For 10 crystals of four elements, the volume per atom, effective electron mass and band gap were calculated with PBEsol using VASP. The results are given below. The mean atomic mass is not a calculated result but follows from the formula.

| crystal | structure | mean atomic mass (u) | volume per atom (Å³) | electron mass (mₑ) | band gap (eV) |
|---|---|---|---|---|---|
| BeCdNCl | P3m1 | 42.7 | 17.18 | 0.197 | 0.5 |
| La2AlBiO6 | Fm-3m | 61.0 | 13.57 | 0.713 | 0.8 |
| ZrHfGe2O8 | P422 | 45.2 | 10.16 | 1.232 | 3.7 |
| Mg3CdTe2Se2 | Pm | 74.8 | 30.04 | 0.146 | 1.1 |
| YTi2AuO6 | Pmn2_1 | 47.8 | 11.71 | 2.107 | 1.2 |
| Lu2SiGeO7 | Cm | 51.1 | 13.06 | 0.426 | 4.2 |
| NaAgB2S4 | I422 | 35.1 | 15.63 | 0.255 | 1.4 |
| Mg2SiH2O5 | Imm2 | 15.9 | 11.57 | 0.462 | 4.3 |
| ZrHf2TiO8 | I-42m | 52.0 | 10.75 | 2.740 | 3.3 |
| Ba2SrTi3O9 | Pm | 43.3 | 12.39 | 0.644 | 2.0 |

Mg2SiH2O5 shows the largest band gap, 4.3 eV, while BeCdNCl shows the smallest band gap, 0.5 eV. Where the band gap is larger, the volume per atom is usually smaller. Lu2SiGeO7 and YTi2AuO6 run against this tendency: Lu2SiGeO7 has the larger band gap (4.2 eV against 1.2 eV), yet its volume per atom is larger (13.06 Å³ against 11.71 Å³). Likewise, Mg2SiH2O5 has a larger band gap than ZrHfGe2O8 (4.3 eV and 3.7 eV, respectively), while the volume per atom of Mg2SiH2O5 (11.57 Å³) is larger than that of ZrHfGe2O8 (10.16 Å³). The mean band gap is 2.8 eV among the 7 crystals that contain oxygen and 1.0 eV among the others. The results do not indicate which of these crystals can actually be made. Some of them have so far only been proposed on paper.